### A survey of density of states near the Fermi level and elastic constant C11 in crystals of two elements

Below, 13 crystals of two elements are compared by their density of states near the Fermi level and elastic constant C11, each calculated with PBEsol as implemented in the unnamed plane-wave code.

\begin{tabular}{lrr}
\hline
crystal & DOS within 0.2 eV of the Fermi level (states/eV per atom) & C11 (GPa) \\
\hline
Cu7Au (Fm-3m) & 0.31 & 211.11 \\
NiCu7 (Fm-3m) & 0.34 & 223.07 \\
AuSn3 (Cu3Au type) & 0.37 & 73.86 \\
TaMo7 (P4/mmm) & 0.53 & 428.39 \\
AgMo3 (Cu3Au type) & 0.60 & 304.37 \\
NbRe2 (CdI2 type) & 0.81 & 488.05 \\
V2Pd (P4/nmm) & 0.87 & 270.32 \\
SrPd5 (P6/mmm) & 0.90 & 188.26 \\
LaAg (CsCl type) & 1.07 & 62.70 \\
Nb2Ni (I4/mcm) & 1.18 & 297.49 \\
PdRu (P4/mmm) & 1.48 & 432.19 \\
Mn3Ge (Pm-3n) & 1.50 & 376.09 \\
Th3Na (Cu3Au type) & 1.51 & 63.37 \\
\hline
\end{tabular}

No obvious connection between the density of states near the Fermi level and the elastic constant C11 emerges from these values. Among these crystals, Th3Na has the highest density of states near the Fermi level at 1.51 states/eV per atom, while Cu7Au has the lowest at 0.31 states/eV per atom. A close match in density of states near the Fermi level does not guarantee a similar elastic constant C11. For Mn3Ge and Th3Na, the density of states near the Fermi level is 1.50 states/eV per atom and 1.51 states/eV per atom, while the elastic constant C11 is 376.09 GPa and 63.37 GPa.